# Table of elastic constant C33, elastic constant C11 and elastic constant C13 across crystals that contain iodine

The following table gives calculated elastic constant C33, elastic constant C11 and elastic constant C13 for 8 crystals that contain iodine. The calculations used vdW-DF-cx and were carried out in SIESTA.

| crystal | C33 (GPa) | C11 (GPa) | C13 (GPa) |
|---|---|---|---|
| MgI2 (CdI2 type) | 24.32 | 49 | 7.54 |
| Cd2I3Cl (R-3m) | 21.08 | 46 | 8.51 |
| Mg2PI (R3m) | 35.33 | 61 | 9.82 |
| YI (P-3m1) | 45.07 | 59 | 9.96 |
| K5ICl4 (R-3m) | 22.50 | 28 | 12.75 |
| Hg2PI (R3m) | 48.05 | 66 | 14.88 |
| Zn2IN (P3m1) | 73.98 | 135 | 15.07 |
| Ni2PI (P-6m2) | 135.53 | 133 | 73.58 |

The table shows a positive tendency between elastic constant C11 and elastic constant C33. A higher elastic constant C11 mostly comes with a higher elastic constant C33. Cd2I3Cl and K5ICl4 go against this tendency. The elastic constant C11 of Cd2I3Cl (46 GPa) is higher than that of K5ICl4 (28 GPa), yet its elastic constant C33 (21.08 GPa) is lower than the elastic constant C33 of K5ICl4 (22.50 GPa). The elastic constant C11 spans a range from 28 GPa for K5ICl4 up to 135 GPa for Zn2IN.